## Calculated densities of states near the Fermi level of crystals that contain iron

For 13 crystals that contain iron, the table reports the densities of states near the Fermi level as calculated with LAK in VASP 6.6.1. The calculations use crystal structures relaxed beforehand with another method, PBEsol. The formula gives the mean atomic mass directly. It is not an outcome of the calculations.

| crystal | structure | mean atomic mass (u) | DOS within 0.2 eV of the Fermi level (states/eV per atom) |
|---|---|---|---|
| Mn2FePt3 | Pmmm | 125 | 0.40 |
| Fe2Ni3Pt3 | P4mm | 109 | 0.55 |
| Zr3Fe4Sb2 | P-62m | 82 | 0.74 |
| Mn2FePd3 | Pmmm | 81 | 0.42 |
| Zr2Fe | I4/mcm | 79 | 0.77 |
| FeCoNiPd | Pmmm | 70 | 0.39 |
| InFe2P | P2_1 | 64 | 0.40 |
| CaMnFeAs2 | I-4m2 | 60 | 0.48 |
| FeCo4 | I4/mmm | 58 | 0.61 |
| Mn2FeNi3 | Pmmm | 57 | 0.47 |
| TiFe2BiO6 | R3 | 46 | 0.71 |
| LiFeAs | P4/nmm | 46 | 0.49 |
| Cr3FeSi4 | R3 | 41 | 0.29 |

Knowing the density of states near the Fermi level of a crystal here says little about its mean atomic mass. The density of states near the Fermi level drops steadily along Mn2FeNi3 0.47 states/eV per atom, Mn2FePd3 0.42 states/eV per atom, Mn2FePt3 0.40 states/eV per atom, where a single element descends its group. At 0.77 states/eV per atom, the density of states near the Fermi level of Zr2Fe is the highest in the table. The lowest density of states near the Fermi level belongs to Cr3FeSi4, with 0.29 states/eV per atom.